**Values of density, mean nearest-neighbour distance and minimum direct gap in a set of crystals that contain phosphorus**

All entries in the table come from r2SCAN+D3(BJ) calculations in VASP and give the density, mean nearest-neighbour distance and minimum direct gap of 11 crystals that contain phosphorus.

| crystal | density (g/cm³) | mean nearest-neighbour distance (Å) | minimum direct gap (eV) |
|---|---|---|---|
| SiP (R-3m) | 2.43 | 2.255 | 2.3 |
| Ga2In2AsP3 (Pm) | 4.79 | 2.424 | 0.7 |
| SiP (Cmc2_1) | 2.40 | 2.256 | 1.5 |
| Zn2PI (P3m1) | 4.72 | 2.397 | 1.3 |
| Ga3As2P (Imm2) | 5.00 | 2.381 | 1.5 |
| Ag6AsPS6 (R3) | 5.46 | 2.302 | 1.9 |
| PBr2 (P-1) | 3.41 | 2.241 | 2.3 |
| P8Se11O (P1) | 3.85 | 2.190 | 2.1 |
| BPO4 (I-4) | 2.84 | 1.473 | 8.6 |
| In5As4P (I-4m2) | 5.46 | 2.609 | 0.3 |
| AlIn2P3 (I-4m2) | 4.12 | 2.456 | 1.9 |

The mean nearest-neighbour distance is usually smaller where the minimum direct gap is larger. AlIn2P3 runs against this trend: its minimum direct gap is larger than that of SiP (Cmc2_1) (1.9 eV against 1.5 eV), yet its mean nearest-neighbour distance is larger (2.456 Å against 2.256 Å). The largest mean nearest-neighbour distance in the table belongs to In5As4P (2.609 Å), the smallest mean nearest-neighbour distance to BPO4 (1.473 Å).